The table below lists 6 crystals of space group P6_222 that contain silicon with their elastic constant C33, Young's modulus, elastic constant C13 and lattice parameter c, all calculated with PBEsol in the unnamed code.

| crystal | C33 (GPa) | Young's modulus (GPa) | C13 (GPa) | c (Å) |
|---|---|---|---|---|
| CrSi2 | 438.93 | 397.26 | 111.79 | 6.3147 |
| TaSi2 | 488.53 | 363.14 | 91.77 | 6.5504 |
| MoSi2 | 442.55 | 385.79 | 130.69 | 6.5660 |
| NbSi2 | 468.74 | 354.27 | 82.83 | 6.5667 |
| WSi2 | 440.57 | 387.36 | 148.56 | 6.6018 |
| SrPt2Si | 140.87 | 104.13 | 109.23 | 7.2644 |

There is a general tendency for the Young's modulus to be higher in crystals whose elastic constant C13 is higher. Not every pair follows this. Although MoSi2 has a higher elastic constant C13 than CrSi2 (130.69 GPa against 111.79 GPa), its Young's modulus is lower (385.79 GPa against 397.26 GPa). Consider CrSi2 397.26 GPa, MoSi2 385.79 GPa, WSi2 387.36 GPa. A single element is replaced by the one below it in the same group, yet the Young's modulus does not change in one direction throughout. The Young's modulus ranges from 104.13 GPa for SrPt2Si up to 397.26 GPa for CrSi2.